Table of electron affinity, ionisation energy and minimum direct gap for 9 films that contain aluminium. The calculations were done in GPAW with HSE06@PBE. Before these calculations, all structures had been relaxed with PBE.

```json
[
  {"crystal": "LaAl2BiO6(100)", "crystal structure": "I-42m", "film": "10.7 Å", "electron affinity (eV)": 3.2, "ionisation energy (eV)": 6.99, "minimum direct gap (eV)": 3.88},
  {"crystal": "AlN(110)", "crystal structure": "zinc blende", "film": "7.8 Å", "electron affinity (eV)": 2.9, "ionisation energy (eV)": 6.40, "minimum direct gap (eV)": 3.96},
  {"crystal": "AlGa5P6(010)", "crystal structure": "Cm", "film": "5.8 Å", "electron affinity (eV)": 4.8, "ionisation energy (eV)": 5.96, "minimum direct gap (eV)": 1.23},
  {"crystal": "AlIn5N6(10-10)", "crystal structure": "P31m", "film": "5.3 Å", "electron affinity (eV)": 4.6, "ionisation energy (eV)": 5.83, "minimum direct gap (eV)": 1.18},
  {"crystal": "AlIn3P4(010)", "crystal structure": "Cm", "film": "6.2 Å", "electron affinity (eV)": 4.4, "ionisation energy (eV)": 5.77, "minimum direct gap (eV)": 1.47},
  {"crystal": "GaAlAs2(11-20)", "crystal structure": "P3m1", "film": "8.1 Å", "electron affinity (eV)": 3.5, "ionisation energy (eV)": 5.71, "minimum direct gap (eV)": 2.31},
  {"crystal": "Al2Ga3As5(100)", "crystal structure": "Imm2", "film": "6.1 Å", "electron affinity (eV)": 4.6, "ionisation energy (eV)": 5.54, "minimum direct gap (eV)": 1.19},
  {"crystal": "Al3Ga3Sb3As2P(10-10)", "crystal structure": "P31m", "film": "6.3 Å", "electron affinity (eV)": 4.4, "ionisation energy (eV)": 5.36, "minimum direct gap (eV)": 1.39},
  {"crystal": "AlGa2SbP2(100)", "crystal structure": "I-4m2", "film": "8.1 Å", "electron affinity (eV)": 3.8, "ionisation energy (eV)": 5.10, "minimum direct gap (eV)": 1.46}
]
```

The electron affinity of AlGa5P6(010) is largest in the table at 4.8 eV, while that of AlN(110) is smallest at 2.9 eV. In most cases the crystal with the larger minimum direct gap has the smaller electron affinity. Compare AlGa5P6(010) with AlIn5N6(10-10): minimum direct gap is 1.23 eV and 1.18 eV, electron affinity is 4.8 eV and 4.6 eV. So AlGa5P6(010) has the larger minimum direct gap but the larger electron affinity. On average, the electron affinity is 4.3 eV for the 4 crystals that contain phosphorus and 3.8 eV for the others.